**Properties of crystals that contain zinc: minimum direct gaps**

Listed here are minimum direct gaps for 16 crystals that contain zinc. The values were obtained from calculations with GLLB-SC in GPAW. Before these calculations, the structures were relaxed with PBEsol. Unlike the other columns, the mean atomic mass follows from the formula alone.

\begin{tabular}{lrrr}
\hline
crystal & structure & minimum direct gap (eV) & mean atomic mass (u) \\
\hline
Zn5HgTe5S & Cm & 1.111 & 99.80 \\
CdZnS2 & P-6m2 & 1.662 & 60.48 \\
ZnCdSe2 & P-4m2 & 1.744 & 83.93 \\
Zn2TeSe & P-4m2 & 1.793 & 84.33 \\
ZnGa2Te4 & I-4 & 1.836 & 102.18 \\
Zn2CdSe2S & P3m1 & 2.280 & 72.20 \\
ZnP2 & P4\_32\_12 & 2.498 & 42.44 \\
CdZnS2 & R3m & 2.656 & 60.48 \\
LiZnP & half-Heusler & 2.735 & 34.43 \\
ZnCu2SiS4 & Pmn2\_1 & 2.972 & 43.60 \\
MgZn3O4 & Amm2 & 3.213 & 35.56 \\
MgZnO2 & R3m & 3.857 & 30.42 \\
ZnGa2O4 & spinel & 4.785 & 38.40 \\
ZnBeS2 & P-4m2 & 5.148 & 34.63 \\
Mg3ZnSi4N8 & P1 & 6.337 & 22.67 \\
CaZnF4 & Cmmm & 9.068 & 30.24 \\
\hline
\end{tabular}

CaZnF4 shows the largest minimum direct gap of the table and Zn5HgTe5S the smallest. Crystals with a higher mean atomic mass mostly have a smaller minimum direct gap.

An exception is seen for ZnGa2Te4 and CdZnS2 (P-6m2): ZnGa2Te4 has the higher mean atomic mass of the two (102.18 u against 60.48 u), yet its minimum direct gap is larger (1.836 eV against 1.662 eV). A second departure is seen between ZnGa2O4 and LiZnP. The mean atomic mass is higher for ZnGa2O4 (38.40 u) than for LiZnP (34.43 u), whereas the minimum direct gap is larger for ZnGa2O4 (4.785 eV) than for LiZnP (2.735 eV). The 3 crystals that contain tellurium have a mean minimum direct gap of 1.580 eV, against 3.766 eV for the remaining crystals. Although the mean atomic mass is almost equal for MgZnO2 (30.42 u) and CaZnF4 (30.24 u), the minimum direct gap differs clearly, at 3.857 eV against 9.068 eV.